For this part of the work we calculated the minimum direct gaps of 11 crystals of space group C2, using HSE06 as implemented in VASP, and the results are collected in the table below. We took the crystal structures as relaxed earlier with PBE. The mean atomic mass depends only on the formula, so it is not an outcome of the calculations.

```
crystal    mean atomic mass (u)  minimum direct gap (eV)
BiSbS3                       85                      2.3
LaScSi2O7                    32                      6.6
TiSi2O6                      22                      5.9
HfSi2O6                      37                      7.0
Si3SnO8                      28                      5.3
Si3CO8                       19                      7.7
YInSi2O7                     34                      5.2
TiMoBi2O8                    57                      2.9
Na2BiSbO4                    55                      2.0
Cs2BiSbO4                    83                      3.3
ZrSi2O6                      27                      7.0
```

As the mean atomic mass becomes higher, the minimum direct gap generally becomes smaller, though a few crystals may depart from this pattern. The comparison between HfSi2O6 and Si3SnO8 runs the other way. Although the mean atomic mass of HfSi2O6 is higher, at 37 u against 28 u, its minimum direct gap is larger, at 7.0 eV against 5.3 eV. Among these crystals, Si3CO8 has the largest minimum direct gap, at 7.7 eV, while Na2BiSbO4 has the smallest, at 2.0 eV.